Defect formation energy and density of states near the Fermi level of point defects in crystals that contain copper

The 11 point defects in crystals that contain copper in the table below were treated with PBEsol in Quantum ESPRESSO 7.5, and their calculated defect formation energy and density of states near the Fermi level are listed.

```
crystal    crystal structure                                                                defect  defect formation energy (eV)  DOS within 0.4 eV of the Fermi level (states/eV per atom)
CuSe2                   Pa-3                                          Cu vacancy, cell of 23 atoms                         0.519                                                       0.60
HfTiCuSb3               Pmm2                                   Hf-on-Ti antisite, cell of 24 atoms                        −0.071                                                       0.60
CuO                 P4_2/mmc  O vacancy, +1.5% biaxial strain in the (001) plane, cell of 31 atoms                         0.908                                                       0.57
ZnNi2Cu              Heusler                                          Ni vacancy, cell of 31 atoms                         0.956                                                       0.53
CuRh2Se4              spinel                                     Se interstitial, cell of 29 atoms                         2.081                                                       0.42
CaCu5                 P6/mmm                                   Cu-on-Ca antisite, cell of 36 atoms                         1.264                                                       0.38
Cu6AsP                P4/mmm           As-on-Cu antisite (next to 4 As and 8 Cu), cell of 32 atoms                         1.339                                                       0.29
Ba2CuHgO4             P4/mmm                                          Hg vacancy, cell of 31 atoms                         1.525                                                       0.27
YAl8Cu4               I4/mmm                           Al vacancy (10-fold site), cell of 25 atoms                         0.719                                                       0.27
ZrCuSiP               P4/nmm                                          Si vacancy, cell of 31 atoms                         2.132                                                       0.22
SrCaCu2O4             P4/mmm                                           O vacancy, cell of 31 atoms                         2.466                                                       0.18
```

Crystals with a higher defect formation energy generally have a lower density of states near the Fermi level. The Se interstitial in CuRh2Se4 and the Al vacancy in YAl8Cu4 depart from this pattern: with 2.081 eV against 0.719 eV, the Se interstitial in CuRh2Se4 has the higher defect formation energy, yet its density of states near the Fermi level of 0.42 states/eV per atom is higher than the 0.27 states/eV per atom found for the Al vacancy in YAl8Cu4. The defects are neutral, and their energies are for atoms exchanged with the pure elements.